The table below lists the Young's modulus and volume per atom of 16 crystals of three elements. All values were calculated with rVV10 in the unnamed plane-wave code.

| crystal | Young's modulus (GPa) | volume per atom (Å³) |
|---|---|---|
| PtSe2O5 (C2/c) | 44.5 | 14.89 |
| Y2InCu (P4/mmm) | 78.3 | 24.47 |
| Ge4Se3S (R3m) | 55.6 | 24.05 |
| W4TeSe7 (Cm) | 80.5 | 22.06 |
| SiSbTe3 (R-3) | 35.5 | 33.29 |
| SiGeS4 (I4_1/a) | 47.4 | 22.02 |
| ScSiS3 (P-31m) | 49.2 | 21.66 |
| MgH2O2 (P-3m1) | 96.3 | 8.18 |
| Sn2Te3S (Fmm2) | 20.1 | 34.84 |
| SnTeS (P4_2mc) | 19.9 | 31.64 |
| Ge2Sb2Se5 (P-3m1) | 67.4 | 26.23 |
| In2SeS (R3m) | 38.6 | 28.89 |
| Zr3TiTe8 (R-3m) | 30.0 | 31.52 |
| TaWS4 (P-3m1) | 79.0 | 19.33 |
| Sn4TeS7 (Fmm2) | 33.5 | 27.82 |
| HfPdS4 (P2/m) | 54.7 | 20.87 |

No crystal here exceeds Sn2Te3S in volume per atom, which reaches 34.84 Å³, and none falls below MgH2O2, which comes to 8.18 Å³. Crystals with a higher Young's modulus tend to have a smaller volume per atom. Compare Y2InCu with PtSe2O5: although Y2InCu has the higher Young's modulus, 78.3 GPa as opposed to 44.5 GPa, its volume per atom (24.47 Å³) is larger than that of PtSe2O5 (14.89 Å³). A further exception is Ge2Sb2Se5: its Young's modulus of 67.4 GPa is higher than that of SiGeS4 (47.4 GPa), yet its volume per atom of 26.23 Å³ is larger than that of SiGeS4, which is 22.02 Å³. Averaged over the 6 crystals that contain tellurium, the volume per atom is 30.20 Å³, and over the remaining ones it is 21.06 Å³.